# Table: maximum shift of a host atom and outward shift of the neighbours for point defects in crystals that contain selenium

Here we collect 7 point defects in crystals that contain selenium and their maximum shift of a host atom and outward shift of the neighbours. Every value was calculated with Stillinger-Weber, using LAMMPS.

| crystal | crystal structure | defect | max. shift of a host atom (Å) | mean outward shift of neighbours (Å) |
|---|---|---|---|---|
| Zn2SeS | P3m1 | Zn vacancy (next to 3 S and 1 Se), cell of 35 atoms | 0.106 | 0.07 |
| Cd6Te2SeS3 | P3m1 | Se-on-Te antisite (site 1 of 2), cell of 36 atoms | 0.137 | -0.12 |
| Zn4TeSe3 | R3m | Zn-on-Se antisite (site 3 of 3), cell of 32 atoms | 0.059 | 0.05 |
| Zn4SeS3 | Amm2 | Se vacancy, cell of 47 atoms | 0.116 | -0.09 |
| Zn3Cd2SeS4 | R3m | Zn vacancy (site 3 of 3), cell of 29 atoms | 0.670 | -0.22 |
| Cd4TeSeS2 | R3m | Te vacancy, cell of 31 atoms | 0.184 | -0.12 |
| Cd5SeS4 | R3m | Cd vacancy (site 4 of 5), cell of 29 atoms | 0.021 | 0.01 |

The outward shift of the neighbours ranges from -0.22 Å for the Zn vacancy in Zn3Cd2SeS4 up to 0.07 Å for the Zn vacancy in Zn2SeS. On the whole, the maximum shift of a host atom and the outward shift of the neighbours move in opposite directions: a larger maximum shift of a host atom tends to come with a smaller outward shift of the neighbours. The Zn vacancy in Zn2SeS and the Cd vacancy in Cd5SeS4 do not follow this. The maximum shift of a host atom of the Zn vacancy in Zn2SeS is larger (0.106 Å versus 0.021 Å), but its outward shift of the neighbours of 0.07 Å is larger than the 0.01 Å of the Cd vacancy in Cd5SeS4.